The table lists the lattice parameter a and Poisson's ratio of 8 crystals of the CsCl type, calculated with PBEsol in GPAW 26.7.0.

```json
[
  {"crystal": "ScCd", "a (Å)": 3.479, "Poisson's ratio": 0.29},
  {"crystal": "CaHg", "a (Å)": 3.728, "Poisson's ratio": 0.27},
  {"crystal": "RuSi", "a (Å)": 2.915, "Poisson's ratio": 0.31},
  {"crystal": "ZnIr", "a (Å)": 2.992, "Poisson's ratio": 0.34},
  {"crystal": "PdSi", "a (Å)": 3.027, "Poisson's ratio": 0.42},
  {"crystal": "SrCd", "a (Å)": 3.979, "Poisson's ratio": 0.26},
  {"crystal": "SrHg", "a (Å)": 3.932, "Poisson's ratio": 0.27},
  {"crystal": "YRh", "a (Å)": 3.386, "Poisson's ratio": 0.36}
]
```

No crystal here exceeds PdSi in Poisson's ratio, and none falls below SrCd. On the whole, a larger lattice parameter a goes with a lower Poisson's ratio.

Compare PdSi and RuSi: the first has the larger lattice parameter a, 3.027 Å against 2.915 Å, but its Poisson's ratio is higher, 0.42 against 0.31. Similar lattice parameters a, 2.992 Å and 3.027 Å, go with clearly different Poisson's ratios in ZnIr and PdSi: 0.34 and 0.42.